Below you will find elastic constant C11, bulk modulus and elastic constant C13 of 11 crystals of space group R3m. The numbers come from PET-MAD-S 1.6 calculations run in UPET. Keep in mind that the mean atomic mass is taken from the formula rather than calculated.

| crystal | C11 (GPa) | bulk modulus (GPa) | C13 (GPa) | mean atomic mass (u) |
|---|---|---|---|---|
| Ti4WC2N3 | 438 | 260 | 183.95 | 44 |
| TiNb4C2N3 | 377 | 247 | 202.28 | 49 |
| In5AsN4 | 167 | 110 | 69.01 | 71 |
| Al2GaB2P5 | 184 | 100 | 47.74 | 30 |
| Al2InBAs4 | 118 | 71 | 39.25 | 60 |
| Si4Ge7Sn3 | 115 | 64 | 33.40 | 70 |
| In5AsP4 | 108 | 63 | 36.85 | 77 |
| GaIn6As7 | 96 | 56 | 32.43 | 92 |
| Ca2ClF3 | 98 | 52 | 34.25 | 29 |
| Zn5Te3Se2 | 91 | 51 | 28.24 | 87 |
| AgInTe2 | 59 | 37 | 23.73 | 119 |

In most cases a higher elastic constant C11 goes along with a higher elastic constant C13. Compare Ti4WC2N3 with TiNb4C2N3: Ti4WC2N3 has the higher elastic constant C11, 438 GPa against 377 GPa, and still its elastic constant C13 is lower, 183.95 GPa against 202.28 GPa. TiNb4C2N3 comes out on top for elastic constant C13 with 202.28 GPa, while AgInTe2 sits at the bottom with 23.73 GPa. If we split the table, the 3 crystals that contain nitrogen come to 151.75 GPa on average for elastic constant C13, and the remaining ones to 34.49 GPa.